**Calculated band gaps of crystals of space group F-43m**

Using SIESTA 5.4.2, the band gaps were calculated at the LDA level for 8 crystals of space group F-43m, and the values are summarised in the following table. Prior to these calculations, all structures were relaxed with r2SCAN. Mean atomic masses were computed from the chemical formulae and do not depend on the calculations.

```json
[
  {"crystal": "MnCoIrGe", "mean atomic mass (u)": 94.68, "band gap (eV)": 0.0},
  {"crystal": "ZrZnNi4", "mean atomic mass (u)": 65.23, "band gap (eV)": 0.0},
  {"crystal": "MnCoAuGe", "mean atomic mass (u)": 95.87, "band gap (eV)": 0.0},
  {"crystal": "Ta4GaTe4Se4", "mean atomic mass (u)": 124.60, "band gap (eV)": 0.0},
  {"crystal": "ZnIn4CdO8", "mean atomic mass (u)": 54.65, "band gap (eV)": 1.0},
  {"crystal": "ZnGa4CdO8", "mean atomic mass (u)": 41.76, "band gap (eV)": 2.0},
  {"crystal": "KSrZrNbO6", "mean atomic mass (u)": 40.68, "band gap (eV)": 2.2},
  {"crystal": "ZnAl4CdO8", "mean atomic mass (u)": 29.55, "band gap (eV)": 3.3}
]
```

Broadly speaking, the mean atomic mass and the band gap move in opposite directions: where the former is higher, the latter is usually smaller. The mean band gap is 2.1 eV for the 4 crystals that contain oxygen and 0.0 eV for those that do not.

Whether all of these crystals can be prepared is not something the present calculations can decide, and several exist only on paper.